### Films that contain germanium: ionisation energy, minimum direct gap and electron affinity

The table lists 17 films that contain germanium together with their ionisation energy, minimum direct gap and electron affinity, calculated with r2SCAN in VASP 6.6.1. Structural relaxation preceded the calculations and was carried out with PBE.

| crystal | crystal structure | film | ionisation energy (eV) | minimum direct gap (eV) | electron affinity (eV) |
|---|---|---|---|---|---|
| HfGeTe4(110) | Cmc2_1 | 7.7 Å | 4.938 | 0.60 | 4.354 |
| GeTe(11-20) | R3m | 8.4 Å | 4.898 | 0.91 | 4.061 |
| SiGe3(10-10) | P6_3mc | 13.9 Å, H-capped | 4.516 | 0.86 | 3.656 |
| Ge3TeSeS(010) | Cm | 4.0 Å | 5.240 | 1.32 | 4.133 |
| GePb3C2(11-20) | P3m1 | 4.0 Å | 4.797 | 0.74 | 4.168 |
| SiGeO4(100) | Cmmm | 12.3 Å | 8.463 | 3.22 | 5.241 |
| Si4GeC3(010) | Cm | 8.1 Å | 4.933 | 0.99 | 4.243 |
| GeO2(001) | Pa-3 | 4.8 Å | 7.873 | 1.55 | 6.319 |
| Ge2SnTeSe2(11-20) | P3m1 | 6.2 Å | 5.008 | 1.10 | 4.228 |
| Si4GeSn(010) | Imm2 | 8.1 Å, H-capped | 4.648 | 1.10 | 3.553 |
| SiGe5(100) | Imm2 | 6.1 Å, H-capped | 4.837 | 1.73 | 3.266 |
| MgGeO3(100) | C2/m | 11.6 Å | 7.137 | 2.26 | 4.891 |
| Si3Ge(001) | C2/m | 6.7 Å, H-capped | 5.341 | 2.05 | 3.439 |
| Si2Ge3Sn(11-20) | P3m1 | 6.2 Å, H-capped | 4.891 | 1.71 | 3.231 |
| Si3GeC2(100) | Imm2 | 9.7 Å | 5.469 | 0.91 | 4.785 |
| Si2Ge(010) | Imm2 | 17.7 Å, H-capped | 4.676 | 1.09 | 3.675 |
| SiGe(110) | zinc blende | 6.0 Å, H-capped | 4.905 | 1.79 | 3.110 |

Crystals with a larger electron affinity tend to have a higher ionisation energy as well. An exception is GePb3C2(11-20) compared with Si3Ge(001). Although GePb3C2(11-20) has the larger electron affinity, 4.168 eV against 3.439 eV, its ionisation energy of 4.797 eV is lower than the 5.341 eV of Si3Ge(001).

The largest electron affinity in the table belongs to GeO2(001), with 6.319 eV, and the smallest to SiGe(110), with 3.110 eV. The 3 crystals that contain oxygen have a mean electron affinity of 5.484 eV. For the remaining crystals the mean is 3.850 eV.